### Substitution energy and distance to the site's neighbours in gold-doped crystals that contain ruthenium, calculated values

The table holds 7 gold-doped crystals that contain ruthenium. It lists their substitution energy and distance to the site's neighbours. MACE was used to compute these with MACE-MPA-0.

\begin{tabular}{lrrrr}
\hline
crystal & crystal structure & defect & substitution energy (eV) & mean distance to neighbours (Å) \\
\hline
Al2Ru & I4/mmm & Au-doped, cell of 27 atoms & 1.98 & 2.8389 \\
Ru & hcp & Au-doped, cell of 36 atoms & 1.52 & 2.7448 \\
IrRu & Cm & Au-doped, cell of 30 atoms & 1.50 & 2.7721 \\
Ta3Ru & P4/mmm & Au-doped, cell of 32 atoms & 1.48 & 2.8318 \\
Al4NiPtIrRu & Pmmm & Au-doped, cell of 32 atoms & 1.45 & 2.8286 \\
Ti2Al2RhRu3 & P4/mmm & Au-doped, cell of 32 atoms & 1.31 & 2.8724 \\
PtRu2 & R32 & Au-doped, cell of 24 atoms & 1.28 & 2.7823 \\
\hline
\end{tabular}

The substitution energy and the distance to the site's neighbours seem unrelated in this set. The defects are neutral. Their energies are for atoms exchanged with the pure elements.